Calculated minimum direct gaps for crystals with the rock-salt structure

For 10 crystals with the rock-salt structure, the table gives minimum direct gaps. Everything in it was computed with G0W0@PBEsol in VASP 6.6.1. The structures themselves come from an earlier relaxation with PBE, not with the method used here. The mean atomic mass column comes straight from the formula, not from the calculations.

```
crystal  mean atomic mass (u)  minimum direct gap (eV)
LiH                         4                      4.7
LiCl                       21                      8.7
CaO                        28                      6.2
KF                         29                      9.5
ZnO                        41                      3.1
BaO                        77                      3.4
BaS                        85                      3.7
GeTe                      100                      0.4
BaSe                      108                      3.5
BaTe                      132                      3.0
```

At the top end for minimum direct gap is KF with 9.5 eV. At the bottom is GeTe with 0.4 eV. There is a general tendency for the minimum direct gap to be smaller where the mean atomic mass is higher, with some exceptions. KF doesn't fit that tendency. Its mean atomic mass is higher than that of LiH (29 u against 4 u), yet its minimum direct gap is larger (9.5 eV against 4.7 eV). BaS and ZnO are another exception: BaS has the higher mean atomic mass (85 u against 41 u), but its minimum direct gap is larger (3.7 eV against 3.1 eV). Going down the group in BaO 3.4 eV, BaS 3.7 eV, BaSe 3.5 eV, BaTe 3.0 eV, the minimum direct gap doesn't follow one direction all the way.